This table collects calculated volume per atom, bulk modulus and longitudinal speed of sound for 13 crystals of space group Ima2, obtained with MACE-MPA-0 in MACE.

```
crystal     volume per atom (Å³)  bulk modulus (GPa)  longitudinal speed of sound (km/s)
BaSrI2O                    35.16               25.96                               2.855
Ba2ZnBiAs                  34.97               31.70                               2.940
NbAg3Te3Se                 33.13               20.44                               2.502
In2AsP                     28.09               60.70                               4.332
Hf2TeS3                    25.37               36.14                               3.218
ZrTaSi                     17.74              161.12                               5.446
HfTaSi                     17.36              188.54                               5.033
FeSiPb                     17.28               88.69                               3.774
TaNbSi                     16.23              244.31                               6.130
TiTaSi                     15.84              177.43                               5.811
TiCoMo                     14.11              191.80                               5.735
CoPtB                      10.57              255.80                               4.841
CoNiB                       8.73              246.32                               6.922
```

Crystals with a larger volume per atom mostly have a lower bulk modulus. BaSrI2O and NbAg3Te3Se break the pattern. The volume per atom is 35.16 Å³ for BaSrI2O and 33.13 Å³ for NbAg3Te3Se, yet the bulk modulus of BaSrI2O, 25.96 GPa, is higher than the 20.44 GPa of NbAg3Te3Se.